**Computed maximum atomic spin moment and volume per atom for crystals of space group P2_13**

We computed the maximum atomic spin moment and volume per atom of 6 crystals of space group P2_13 at the PBE+U level in VASP, and the table gathers the values. The mean atomic mass is not produced by the calculations but is fixed by the formula.

| crystal | mean atomic mass (u) | max. spin moment of an atom (μB) | volume per atom (Å³) |
|---|---|---|---|
| CrTlSiO4 | 49.78 | 2.83 | 18.1 |
| EuRhGe | 109.17 | 6.74 | 23.9 |
| Cs2RbCoO3 | 65.46 | 2.86 | 27.1 |
| Cs3CrO3 | 71.25 | 2.85 | 29.1 |
| RbK2GdS3 | 59.58 | 6.88 | 30.1 |
| KCrGeO4 | 32.53 | 2.85 | 18.9 |

Of all the entries, RbK2GdS3 reaches the largest volume per atom (30.1 Å³), while CrTlSiO4 has the smallest volume per atom (18.1 Å³). Crystals with a larger volume per atom mostly show a larger maximum atomic spin moment too, although not every pair need follow this.

One departure concerns Cs3CrO3 and EuRhGe. With 29.1 Å³, Cs3CrO3 has a larger volume per atom than EuRhGe with 23.9 Å³, but its maximum atomic spin moment is smaller: 2.85 μB compared with 6.74 μB. Averaged over the 3 crystals that contain chromium, the volume per atom is 22.0 Å³. For the remaining crystals it is 27.0 Å³.